For this exercise we take 13 films that contain indium and tabulate their band gap and surface energy. Every value was calculated with PBEsol, using VASP 6.6.1.

| crystal | crystal structure | film | band gap (eV) | surface energy (J/m²) |
|---|---|---|---|---|
| InP(10-10) | wurtzite | 3.6 Å | 1.7 | 0.495 |
| AlGa2In3As3P3(010) | Cm | 12.2 Å | 1.0 | 0.532 |
| InAgAu(11-20) | R3m | 6.2 Å | 0.0 | 0.646 |
| AlIn2Sb2N(100) | I-4m2 | 6.2 Å | 0.0 | 0.527 |
| Al4InAs3P2(11-20) | R3m | 4.0 Å | 1.9 | 0.636 |
| Sc3AlInN5(010) | Imm2 | 6.7 Å | 0.9 | 1.124 |
| Li2InNi(110) | F-43m | 8.7 Å | 0.0 | 1.044 |
| In6CuAg(110) | C2/m | 7.8 Å | 0.0 | 0.458 |
| AlInCO(11-20) | P3m1 | 3.5 Å | 1.1 | 0.577 |
| Ga2InAs2P(100) | I-4m2 | 4.0 Å | 1.1 | 0.539 |
| Sc2InNi2(100) | P4/mbm | 10.6 Å | 0.0 | 1.630 |
| In2Hg(100) | I4/mmm | 6.8 Å | 0.0 | 0.538 |
| Ba3In2O6(101) | I4/mmm | 12.3 Å | 1.0 | 0.686 |

The band gap does not follow the surface energy in any obvious way here. The highest surface energy in the table belongs to Sc2InNi2(100), at 1.630 J/m², and the lowest to In6CuAg(110), at 0.458 J/m².